Here are 10 crystals that contain platinum with their mean nearest-neighbour distance and density. These values come from PBEsol calculations run in VASP. The mean atomic mass isn't a calculated result. It follows directly from the chemical formula.

| crystal | mean nearest-neighbour distance (Å) | density (g/cm³) | mean atomic mass (u) |
|---|---|---|---|
| Co3Pt2Re3 (P-6m2) | 2.58 | 17.8 | 140.7 |
| ZnAlPdPt5 (I2_12_12_1) | 2.72 | 16.8 | 146.8 |
| SrPt5 (P6/mmm) | 2.75 | 16.1 | 177.2 |
| Ni3Pt2 (C2/m) | 2.53 | 15.2 | 113.2 |
| PtPb2 (I4/mcm) | 2.94 | 14.5 | 203.2 |
| MnFe6PdPt2 (P4mm) | 2.52 | 12.0 | 88.7 |
| MnNi9PtRu (P4mm) | 2.48 | 10.9 | 73.3 |
| Pd3Pt2Si3Ge2 (P3m1) | 2.45 | 9.4 | 93.9 |
| TiPtSi2 (Pmmm) | 2.59 | 8.9 | 74.8 |
| La4PtO8 (Cmmm) | 2.13 | 8.0 | 67.6 |

On the whole, mean atomic mass and density rise together here. Where the mean atomic mass is higher, the density is usually higher as well. For PtPb2 and Co3Pt2Re3, the mean atomic mass is 203.2 u and 140.7 u, and the density is 14.5 g/cm³ and 17.8 g/cm³. Here the crystal with the higher mean atomic mass has the lower density, against the tendency. PtPb2 is less dense than Co3Pt2Re3 despite having heavier atoms. With a volume per atom of 23.2 Å³ against 13.1 Å³, the extra room explains the difference. If you sort by density, Co3Pt2Re3 comes out on top with 17.8 g/cm³ and La4PtO8 at the bottom with 8.0 g/cm³.